The table lists the volume per atom, effective electron mass, minimum direct gap and effective hole mass of 10 crystals of space group R3m, calculated with PBEsol in VASP 6.6.1.

| crystal | volume per atom (Å³) | electron mass (mₑ) | minimum direct gap (eV) | hole mass (mₑ) |
|---|---|---|---|---|
| ZnPbTe2 | 35.601 | 0.4 | 1.421 | 0.4 |
| YInS2 | 24.625 | 0.4 | 1.630 | 0.3 |
| GaIn3P4 | 24.057 | 0.1 | 0.481 | 0.1 |
| Na2Hf3Cl8 | 22.408 | 0.9 | 0.436 | 1.6 |
| AlGa6As5P2 | 21.955 | 0.1 | 0.752 | 0.1 |
| Zn4HgSeS4 | 21.025 | 0.1 | 0.874 | 0.4 |
| LiSbSeO | 16.913 | 0.4 | 1.888 | 0.6 |
| SrAlInO4 | 13.335 | 0.3 | 2.128 | 6.3 |
| ZrTiPb2O6 | 13.320 | 1.2 | 2.708 | 0.6 |
| LiInH2F2 | 10.947 | 0.5 | 2.697 | 0.8 |

In most cases, a larger minimum direct gap was accompanied by a smaller volume per atom. An exception was ZnPbTe2, whose minimum direct gap of 1.421 eV exceeded the 0.436 eV of Na2Hf3Cl8, while its volume per atom of 35.601 Å³ was larger than the 22.408 Å³ of Na2Hf3Cl8. A mean volume per atom of 14.523 Å³ was found for the 3 crystals that contain oxygen, against 22.945 Å³ for the others.